This table collects calculated minimum direct gap and electronic permittivity for 9 crystals that contain tantalum, obtained with r2SCAN+D3(BJ) in the unnamed plane-wave code. The mean atomic mass requires no calculation beyond the formula itself.

| crystal | minimum direct gap (eV) | mean atomic mass (u) | electronic relative permittivity |
|---|---|---|---|
| TaBO4 (I4_1/amd) | 4.1 | 43 | 4.775 |
| LiTaO3 (cubic perovskite) | 3.7 | 47 | 4.675 |
| TaNbIn2O8 (P2) | 4.1 | 53 | 4.657 |
| LiTaO2 (P6_3/mmc) | 2.1 | 55 | 7.376 |
| NaTaO2 (P6_3/mmc) | 2.0 | 59 | 6.967 |
| RbTaO3 (cubic perovskite) | 3.0 | 63 | 5.142 |
| TaAgO3 (cubic perovskite) | 2.7 | 67 | 5.772 |
| Ba2LaTaO6 (C2/m) | 4.3 | 69 | 4.319 |
| TaCu3Se4 (P-43m) | 2.2 | 86 | 6.831 |

In this table, the electronic permittivity tends to fall as the minimum direct gap rises. The tendency does not hold for TaBO4 and LiTaO3. With 4.1 eV against 3.7 eV, TaBO4 leads in minimum direct gap, while its electronic permittivity of 4.775 is higher than the 4.675 of LiTaO3. Of all entries, Ba2LaTaO6 has the largest minimum direct gap, 4.3 eV, and NaTaO2 the smallest, 2.0 eV.